Listed below are 7 crystals of four elements with their elastic constant C12, volume per atom and band gap. The values were calculated in the unnamed plane-wave code at the PBEsol+U level. These calculations did not establish that all of the crystals can be made. Some of them have been described only on paper.

| crystal | structure | C12 (GPa) | volume per atom (Å³) | band gap (eV) |
|---|---|---|---|---|
| KLaSn2O6 | P4/mmm | 77.5 | 13.36 | 1.5 |
| Mg3Zn2CdSe6 | P31m | 43.6 | 25.18 | 1.6 |
| Ba2ZrSnO6 | P4/mmm | 83.1 | 14.31 | 2.4 |
| Sr2TiGeO6 | Fm-3m | 114.8 | 11.39 | 3.0 |
| KLaZr2O6 | P4/mmm | 69.6 | 13.90 | 3.0 |
| Ba2ZrHfO6 | P4/mmm | 82.7 | 14.49 | 3.3 |
| Sr2HfGeO6 | Fm-3m | 105.2 | 12.26 | 4.6 |

Crystals with a larger volume per atom mostly had a lower elastic constant C12. The tendency did not hold for Ba2ZrSnO6 and KLaSn2O6. Ba2ZrSnO6 had a volume per atom of 14.31 Å³ and an elastic constant C12 of 83.1 GPa, while KLaSn2O6 had 13.36 Å³ and 77.5 GPa, so the larger volume per atom came with the higher elastic constant C12. Of the crystals in the table, Sr2TiGeO6 had the highest elastic constant C12, at 114.8 GPa, and Mg3Zn2CdSe6 the lowest, at 43.6 GPa.